Crystals of space group Fmm2 compared by volume per atom and density

Calculated with LDA in CP2K 2026.2, the volume per atom and density of 9 crystals of space group Fmm2 are collected in the table below. The column for mean atomic mass follows from each formula and is not an output of the calculations.

| crystal | mean atomic mass (u) | volume per atom (Å³) | density (g/cm³) |
|---|---|---|---|
| Mg2Zn2Te3Se | 80 | 28.40 | 4.69 |
| AlGaIn2As2P2 | 67 | 23.49 | 4.76 |
| BN | 12 | 8.84 | 2.33 |
| BAs | 43 | 18.17 | 3.92 |
| Si2Ge3Sn3 | 79 | 25.10 | 5.21 |
| Si3Ge4Sn | 62 | 22.11 | 4.63 |
| In4Te2SeS | 103 | 27.73 | 6.18 |
| Na4Mg2SeS3 | 32 | 24.55 | 2.14 |
| BSb | 66 | 21.97 | 5.01 |

The largest volume per atom in the table belongs to Mg2Zn2Te3Se (28.40 Å³), the smallest to BN (8.84 Å³). As a general tendency, a higher mean atomic mass goes with a larger volume per atom in this table. One exception: BSb has the higher mean atomic mass (66 u against 32 u for Na4Mg2SeS3), yet its volume per atom (21.97 Å³) is smaller than that of Na4Mg2SeS3 (24.55 Å³). Averaged over the 3 crystals that contain boron, the volume per atom is 16.33 Å³, against 25.23 Å³ for the rest.